### Films that contain nickel and their computed surface energy and mean nearest-neighbour distance

I calculated the surface energy and mean nearest-neighbour distance of 16 films that contain nickel with MACE-MPA-0, using MACE 0.3.16, and put the results in the table below.

```
crystal          crystal structure    film  surface energy (J/m²)  mean nearest-neighbour distance (Å)
YNi2B2C(100)                I4/mmm   5.3 Å                  1.992                                 1.84
NiCu2Pt(010)                  C2/m   7.9 Å                  1.829                                 2.51
LuNi4P2(001)              P4_2/mnm   5.3 Å                  1.810                                 2.30
NiMo2(101)                  I4/mcm   5.5 Å                  2.532                                 2.48
FeNi(001)                     C2/m   4.3 Å                  2.275                                 2.38
Mn2NiAg(110)                P4/mmm   6.1 Å                  1.356                                 2.56
ZrCoNiSi2(100)               I-4m2   7.4 Å                  2.103                                 2.34
NiCu4(10-11)                  R-3m   6.5 Å                  1.645                                 2.48
FeNiPt2(110)                  Pmmm   8.6 Å                  1.755                                 2.62
NiBi(11-20)              NiAs type  10.3 Å                  0.802                                 2.65
NiPdGe(010)                   Amm2   5.5 Å                  1.456                                 2.40
CoNiPd(11-20)                 P3m1   6.5 Å                  1.798                                 2.43
NiCuAgSn(110)                F-43m   6.7 Å                  0.840                                 2.66
In2Ni3Sb2(010)                  Cm   4.1 Å                  0.842                                 2.53
Al4NiCu2(11-20)                R3m   6.9 Å                  1.151                                 2.53
NbNi3(100)                    Pmmn   4.3 Å                  2.049                                 2.46
```

As a rough trend, the entries with a higher surface energy have a smaller mean nearest-neighbour distance. I'd point to NiMo2(101) and LuNi4P2(001) as one exception. The surface energy is 2.532 J/m² for NiMo2(101) and 1.810 J/m² for LuNi4P2(001), while the mean nearest-neighbour distance is 2.48 Å for NiMo2(101) and 2.30 Å for LuNi4P2(001), so the mean nearest-neighbour distance of NiMo2(101) is larger despite its higher surface energy. NiMo2(101) has the highest surface energy in the table at 2.532 J/m², and NiBi(11-20) has the lowest surface energy at 0.802 J/m².